**A table of change in volume per atom and distance to the site's neighbours for point defects in crystals that contain molybdenum**

Using r2SCAN+rVV10 in the unnamed code, we obtained the change in volume per atom and distance to the site's neighbours of 14 point defects in crystals that contain molybdenum. The table shows them.

| crystal | crystal structure | defect | change in volume (%) | mean distance to neighbours (Å) |
|---|---|---|---|---|
| MoSe2 | P6_3/mmc | Li-doped, cell of 24 atoms | 1.1 | 2.5893 |
| WMo3Te6Se2 | P3m1 | V-doped, cell of 36 atoms | -0.5 | 2.5886 |
| NbMoTe2Se2 | P-6m2 | Ta-doped, cell of 24 atoms | 0.2 | 2.5961 |
| WMoTe3S | P3m1 | Hf-doped, cell of 24 atoms | 2.4 | 2.6743 |
| MoTeS | R3m | 8.33% As | -0.5 | 2.5400 |
| WMo3Te7S | Cm | Bi-doped, cell of 48 atoms | 0.1 | 2.8624 |
| Mo2TeSeS2 | P3m1 | Al-doped, cell of 36 atoms | 0.4 | 2.4766 |
| Mo5Si3 | I4/mcm | 5% V | -0.6 | 2.4886 |
| WMoSe2S2 | P-6m2 | Bi-doped, cell of 24 atoms | 3.4 | 2.8502 |
| ReMo3S8 | Pmm2 | V-doped, cell of 24 atoms | -2.2 | 2.3499 |
| MoS2 | P6_3/mmc | Pd-doped, cell of 54 atoms | 0.7 | 2.4549 |
| WMo3Te8 | P-6m2 | Sb-doped, cell of 36 atoms | -0.9 | 2.7288 |
| Mo3TeSeS4 | Cm | Br-doped, cell of 45 atoms | 1.0 | 2.5951 |
| MoO3 | Pnma | 25% Ag | 3.7 | 1.9785 |

Distance to the site's neighbours and change in volume per atom vary without a clear pattern across the table. The distance to the site's neighbours of Bi-doped WMo3Te7S (2.8624 Å) is close to that of Bi-doped WMoSe2S2 (2.8502 Å). The change in volume per atom, however, is 0.1 % for Bi-doped WMo3Te7S and 3.4 % for Bi-doped WMoSe2S2.